The table below lists the maximum atomic spin moment and distance to the site's neighbours of 14 point defects in crystals that contain oxygen, all calculated with PBE in Quantum ESPRESSO.

| crystal | crystal structure | defect | max. spin moment of an atom (μB) | mean distance to neighbours (Å) |
|---|---|---|---|---|
| PbO2 | P4_2/mnm | N-doped, cell of 24 atoms | 0.803 | 2.2625 |
| ZrHfGe2O8 | I-4 | Al-doped, cell of 24 atoms | 0.110 | 1.8152 |
| SiO2 | P4_12_12 | 25% Sb | 0.209 | 2.0069 |
| Ca2WMoO8 | C2 | 6.25% N | 0.501 | 1.8487 |
| Zr3HfO8 | P-4m2 | In-doped, cell of 48 atoms | 0.048 | 2.1365 |
| YTaO4 | C2/c | 25% Ti | 0.753 | 2.2632 |
| Al3NO3 | R-3m | C-doped, cell of 28 atoms | 0.412 | 1.9743 |
| TiO2 | I4_1/amd | N-doped, +2.4% biaxial strain in the (001) plane, cell of 30 atoms | 0.543 | 2.0175 |
| PbTiO3 | P4mm | Cl-doped, cell of 30 atoms | 0.166 | 2.4512 |
| VO2 | rutile | 25% Bi, +2.4% biaxial strain in the (001) plane | 0.726 | 2.2424 |
| VCrO4 | Cmcm | 25% Mo | 2.401 | 1.7986 |
| Li2TaNbO6 | R-3 | Sn-doped, cell of 40 atoms | 0.069 | 2.0685 |
| ZrHfO4 | I-4m2 | Bi-doped, cell of 30 atoms | 0.116 | 2.2319 |
| Mg2GeSnO6 | R3 | Al-doped, cell of 40 atoms | 0.097 | 1.9555 |

Cl-doped PbTiO3 has the largest distance to the site's neighbours here, 2.4512 Å, while VCrO4 with 25% Mo has the smallest distance to the site's neighbours, 1.7986 Å. The distance to the site's neighbours does not follow the maximum atomic spin moment in any obvious direction for this set.